**Debye temperature, formation energy and entropy at 298 K for crystals that contain molybdenum: calculated values**

Below, the Debye temperature, formation energy and entropy at 298 K are listed for 15 crystals that contain molybdenum. These values were obtained from calculations with r2SCAN in VASP 6.6.1. The column with the mean atomic mass is given by the formula alone and is not a calculated result.

| crystal | structure | mean atomic mass (u) | elastic Debye temperature (K) | formation energy (eV/atom) | entropy at 298 K (J/(K·mol of atoms)) |
|---|---|---|---|---|---|
| WMo | Cmmm | 140 | 411 | -0.0022 | 30.45 |
| V3Mo | Fm-3m | 62 | 290 | -0.0679 | 28.35 |
| NbMo | Cmmm | 94 | 360 | -0.0855 | 29.51 |
| TaMo | Cmmm | 138 | 314 | -0.0998 | 32.61 |
| VMo | Cmmm | 73 | 400 | -0.1050 | 26.51 |
| VMo3 | Fm-3m | 85 | 458 | -0.1056 | 26.45 |
| VMo | CsCl type | 73 | 381 | -0.1342 | 26.55 |
| AlMo | Cmmm | 61 | 490 | -0.1618 | 25.60 |
| Mo3PC2 | R32 | 57 | 694 | -0.1691 | 16.78 |
| MoC | WC type | 54 | 816 | -0.2132 | 13.44 |
| Mo3P2C | R32 | 60 | 610 | -0.3543 | 19.54 |
| MoP | Pnma | 63 | 551 | -0.6024 | 23.16 |
| MoP | NiAs type | 63 | 629 | -0.6384 | 23.38 |
| MoP | WC type | 63 | 607 | -0.7014 | 20.62 |
| ZrMoSi | Pnma | 72 | 503 | -0.7656 | 25.20 |

The entropy at 298 K and the Debye temperature broadly run in opposite directions: the crystals with a higher entropy at 298 K mostly have a lower Debye temperature. This does not hold for WMo and V3Mo. The entropy at 298 K of WMo is higher (30.45 J/(K·mol of atoms) against 28.35 J/(K·mol of atoms)), but its Debye temperature is higher, at 411 K against 290 K. When one element is exchanged for heavier members of the same group, as in VMo (Cmmm) 400 K, NbMo 360 K, TaMo 314 K, the Debye temperature falls at each step.